Crystals of space group P1 that contain selenium: band gap, density and lattice parameter a

This table covers 15 crystals of space group P1 that contain selenium. For each crystal it gives band gap, density and lattice parameter a. The values come from PBE calculations run in GPAW 26.7.0.

```
crystal	band gap (eV)	density (g/cm³)	a (Å)
NaAgBi2P4Se12	1.7	4.78	7.10
Li4Ge2Se5S	1.6	3.50	6.73
Al2Ga2Se3S3	1.6	3.57	6.71
Cs4GaB3Se12	1.6	4.11	6.44
Cs4Ga3BSe12	1.6	4.11	6.79
Ga4SeS5	1.4	3.69	6.48
Al3Ga5Te2Se2S4	1.2	3.69	7.16
Ga4Se3S3	1.2	4.18	6.57
In2CuSe3Br	0.6	4.91	5.87
AlGaIn2SeS5	0.5	4.47	6.44
GeSnTeSe	0.2	5.65	6.17
AlGaIn2Se4S2	0.0	5.13	6.60
TaVTe5Se3	0.0	6.83	6.24
TaVTeSe7	0.0	6.49	5.93
TaNbGeSe	0.0	9.94	4.94
```

For Al3Ga5Te2Se2S4, the lattice parameter a is 7.16 Å. No other crystal in the table reaches this value. At the other end, TaNbGeSe has the smallest lattice parameter a, 4.94 Å. In this table, a higher density tends to go with a smaller lattice parameter a. The tendency has exceptions. The tendency does not hold for every pair. For NaAgBi2P4Se12, the density is higher than for Ga4SeS5 (4.78 g/cm³ and 3.69 g/cm³), but the lattice parameter a is larger (7.10 Å and 6.48 Å). The comparison of AlGaIn2Se4S2 with Cs4GaB3Se12 gives another exception. AlGaIn2Se4S2 reaches the higher density of the two, with 5.13 g/cm³ for AlGaIn2Se4S2 and 4.11 g/cm³ for Cs4GaB3Se12. For lattice parameter a, the value of AlGaIn2Se4S2 is larger, with 6.60 Å for AlGaIn2Se4S2 and 6.44 Å for Cs4GaB3Se12. The 3 crystals that contain tantalum have a mean lattice parameter a of 5.70 Å. The other crystals have a mean lattice parameter a of 6.59 Å. Measured band gaps are usually larger than those calculated with PBE.